## Table of density of states near the Fermi level and work function for films that contain silver

For 11 films that contain silver, the density of states near the Fermi level and work function were calculated with PBEsol, using VASP 6.6.1, and are summarised in the table.

```
crystal        crystal structure                     film  DOS within 0.2 eV of the Fermi level (states/eV per atom)  work function (eV)
Cu7Ag2(110)                    –  11 Å, Ag at the surface                                                       0.29               4.270
Al4Ag3(11-20)                R3m                    7.3 Å                                                       0.37               4.239
InAgAu(110)         half-Heusler                    4.5 Å                                                       0.39               4.518
Mg2AgAu(0001)                  –   8 Å, Ag at the surface                                                       0.46               4.044
SrAg2As2(100)             P4/nmm                    4.4 Å                                                       0.48               4.075
AlCuAg(11-20)               P3m1                    4.2 Å                                                       0.54               4.532
AlCoAg(110)                 I4mm                   10.2 Å                                                       0.73               4.686
Sc5NiAg4(110)                  –   9 Å, Ag at the surface                                                       0.99               3.528
Nb7Ag2(111)                    –   8 Å, Ag at the surface                                                       1.00               4.210
ScAg(110)                      –  10 Å, Sc at the surface                                                       1.08               3.647
Ag2Pd7(10-11)                  –  11 Å, Ag at the surface                                                       1.52               4.943
```

Values of the density of states near the Fermi level range from 0.29 states/eV per atom for Cu7Ag2(110) to 1.52 states/eV per atom for Ag2Pd7(10-11). A clear connection between the density of states near the Fermi level and the work function is not apparent in these data.